### Calculated electron affinity, ionisation energy and minimum direct gap for films that contain oxygen

VASP 6.6.1 was used to calculate electron affinity, ionisation energy and minimum direct gap at the r2SCAN level for 18 films that contain oxygen, and the table reports the values obtained. Prior to these calculations, all structures were relaxed with PBEsol.

| crystal | crystal structure | film | electron affinity (eV) | ionisation energy (eV) | minimum direct gap (eV) |
|---|---|---|---|---|---|
| Li2CO3(001) | C2/c | 8.4 Å | 0.6 | 6.44 | 5.9 |
| SrHfO3(100) | I4/mcm | 11.4 Å | 1.8 | 6.30 | 4.5 |
| SrZrO3(100) | Pnma | 11.6 Å | 2.0 | 6.13 | 4.1 |
| HfO2(001) | I4_1/amd | 10.5 Å | 2.0 | 6.16 | 4.3 |
| HfSiO4(100) | P4/nbm | 5.0 Å | 2.7 | 7.79 | 5.1 |
| NaCo2AgO4(010) | C2/m | 5.7 Å | 3.2 | 3.93 | 0.8 |
| LiInO2(11-20) | R-3m | 4.8 Å | 3.7 | 5.28 | 1.8 |
| Y3Al3Se2O7(11-20) | – | 8 Å, Se at the surface | 4.3 | 7.29 | 3.1 |
| HfTiO4(100) | C2/m | 12.1 Å | 4.3 | 7.74 | 3.5 |
| InHO2(100) | Pmn2_1 | 9.9 Å | 4.6 | 6.78 | 2.2 |
| In2O3(0001) | R-3c | 7.3 Å | 4.8 | 6.99 | 2.2 |
| GaPO4(100) | I-4 | 4.9 Å | 5.0 | 8.58 | 3.6 |
| CdO(110) | – | 9 Å, Cd at the surface | 5.1 | 5.89 | 0.8 |
| PtGeO3(010) | Cc | 17.6 Å | 5.3 | 5.94 | 0.7 |
| AlNO4(100) | P2_1 | 11.6 Å | 5.4 | 7.72 | 2.4 |
| TiO2(100) | rutile | 6.9 Å | 5.6 | 8.20 | 2.6 |
| SnO2(001) | rutile | 9.6 Å | 5.8 | 6.85 | 1.1 |
| TiGeO4(010) | Cmmm | 12.9 Å | 6.4 | 8.17 | 1.7 |

On the whole, electron affinity decreases as minimum direct gap increases. Entries with a larger minimum direct gap mostly show a smaller electron affinity. TiO2(100) and NaCo2AgO4(010) deviate from this tendency. TiO2(100) has the larger minimum direct gap of the two (2.6 eV against 0.8 eV), yet its electron affinity is larger than that of NaCo2AgO4(010) (5.6 eV against 3.2 eV). The largest minimum direct gap in the table belongs to Li2CO3(001) (5.9 eV), the smallest to PtGeO3(010) (0.7 eV).